For 10 crystals of space group P3m1, the minimum direct gaps were calculated with PBEsol+D3, using GPAW 26.7.0. The results are given in the table below. Prior to the calculations, each crystal structure had been relaxed with r2SCAN+D3(BJ). The column of mean atomic mass requires no calculation, as it is determined by the formula.

| crystal | mean atomic mass (u) | minimum direct gap (eV) |
|---|---|---|
| Ga4In4Se7S | 82.69 | 0.5 |
| Zn2PI | 72.16 | 0.7 |
| Ga7InSe7S | 74.23 | 0.8 |
| GaInSe2 | 85.62 | 0.4 |
| Al8Se5S3 | 44.18 | 2.1 |
| In8Se5S3 | 88.10 | 0.5 |
| Ga8Se5S3 | 65.55 | 1.1 |
| Ga4Se3S | 68.48 | 0.9 |
| Al4Se3S | 47.11 | 2.0 |
| Al2B4PN5 | 16.52 | 0.6 |

In most cases, the crystals with a higher mean atomic mass are those with a smaller minimum direct gap. The tendency does not hold for every pair. For Ga8Se5S3, the mean atomic mass is higher than for Al2B4PN5 (65.55 u and 16.52 u), but the minimum direct gap is larger (1.1 eV and 0.6 eV). The largest minimum direct gap in the table belongs to Al8Se5S3, at 2.1 eV, and the smallest to GaInSe2, at 0.4 eV. The 3 crystals that contain aluminium have a mean minimum direct gap of 1.6 eV, while the others have a mean of 0.7 eV.